## Comparison of crystals that contain chlorine by density, minimum direct gap and formation energy

We calculated the density, minimum direct gap and formation energy of 19 crystals that contain chlorine with r2SCAN in the unnamed code and list the results below.

```
crystal          structure  density (g/cm³)  minimum direct gap (eV)  formation energy (eV/atom)
Pb5Br8Cl2             P4/n             6.31                     2.97                     -1.2301
Ca5Br8Cl2             P4/n             3.65                     5.00                     -2.4552
ZnPb2Cl6            I4/mmm             5.30                     3.42                     -1.2587
SrCl2                 Pnnm             2.67                     6.07                     -2.8070
LiCuCl2               R-3m             3.53                     2.69                     -1.2279
Li2AuCl3             P-3m1             4.76                     2.30                     -1.3158
Cs2Pb2IBr2Cl3         Pmm2             4.38                     1.97                     -1.6236
Na2HCl                R-3m             1.86                     4.70                     -1.1509
Cs2Ba2Br3Cl3          Pmm2             3.21                     4.85                     -2.4847
Li5BrCl4            I4/mmm             2.43                     6.79                     -2.0156
CuCl           zinc blende             4.28                     0.97                     -0.5550
SrPb2Cl6            I4/mmm             4.03                     2.86                     -1.6964
Cs2GePbCl6           Fm-3m             3.85                     1.71                     -1.6390
HgPb2Cl6            I4/mmm             5.49                     2.24                     -1.0060
Cs4TlCl5                I4             3.69                     4.70                     -2.0285
Au4N3Cl3                C2             8.35                     0.59                      0.7580
K2Na3Cl5            I4/mmm             2.06                     5.64                     -2.1175
SrCl2             fluorite             3.08                     5.99                     -2.8568
NaLiCl2               R-3m             2.16                     6.43                     -2.0705
```

The minimum direct gap broadly decreases as the formation energy increases across the table. Compared with Cs2GePbCl6, Na2HCl has a higher formation energy (-1.1509 eV/atom against -1.6390 eV/atom) but a larger minimum direct gap (4.70 eV against 1.71 eV), contrary to the trend. The lowest formation energy, -2.8568 eV/atom, belongs to SrCl2 (fluorite), and the highest, 0.7580 eV/atom, to Au4N3Cl3.